Density and mean nearest-neighbour distance for a set of crystals of space group I4_1/amd

The table lists the density and mean nearest-neighbour distance of 11 crystals of space group I4_1/amd, calculated with PET-OMat-S in UPET 0.3.1.

```
crystal,density (g/cm³),mean nearest-neighbour distance (Å)
ZrSiO4,4.531,1.725
GeO2,5.342,1.890
FeB,6.940,1.969
InAlN2,6.491,2.058
ScInN2,6.338,2.252
Mo2P,7.861,2.391
FeCo,8.392,2.467
Li2AgSn2,5.522,2.787
BaGe2,5.443,2.812
Mg2Sc,2.260,3.075
Sn,6.925,3.094
```

No clear relation between mean nearest-neighbour distance and density is apparent in this set. Mean nearest-neighbour distance is almost the same for Mg2Sc and Sn (3.075 Å, 3.094 Å), whereas their density values are 2.260 g/cm³ and 6.925 g/cm³.